Maximum atomic spin moment and gap between filled and empty levels across point defects in crystals that contain nitrogen

For 9 point defects in crystals that contain nitrogen we calculated the maximum atomic spin moment and gap between filled and empty levels with PBE+D3(BJ) in CP2K, and the results are gathered in the table below. The crystal structures used here had been relaxed beforehand with PBE.

| crystal | crystal structure | defect | max. spin moment of an atom (μB) | gap between filled and empty levels (eV) |
|---|---|---|---|---|
| Si3N4 | I-43d | In-doped, cell of 28 atoms | 0.129 | 0.00 |
| Si3Ge3N8 | R3 | N vacancy (next to 3 Si), cell of 27 atoms | 0.256 | 0.00 |
| Si2N2O | Cmc2_1 | Bi-doped, cell of 30 atoms | 0.276 | 0.42 |
| AlN | wurtzite | N interstitial, cell of 37 atoms | 0.654 | 0.39 |
| B5AsP2N2 | Cm | As vacancy, cell of 39 atoms | 0.666 | 0.07 |
| Ga3AlN4 | P-43m | Ga vacancy, cell of 31 atoms | 0.694 | 0.44 |
| AlB2N3 | Cmc2_1 | N interstitial, cell of 49 atoms | 0.699 | 0.98 |
| GaN | zinc blende | Ga vacancy, cell of 31 atoms | 0.701 | 0.44 |
| Si2GeN4 | P2_1/m | C-doped, cell of 28 atoms | 0.764 | 0.74 |

Of all the crystals in the table, C-doped Si2GeN4 has the largest maximum atomic spin moment at 0.764 μB, while In-doped Si3N4 has the smallest at 0.129 μB. On the whole, the gap between filled and empty levels follows the maximum atomic spin moment: where the maximum atomic spin moment is larger, the gap between filled and empty levels tends to be larger too. One exception to this is the As vacancy in B5AsP2N2, which has a larger maximum atomic spin moment than Bi-doped Si2N2O (0.666 μB against 0.276 μB), yet its gap between filled and empty levels of 0.07 eV is smaller than the 0.42 eV of Bi-doped Si2N2O.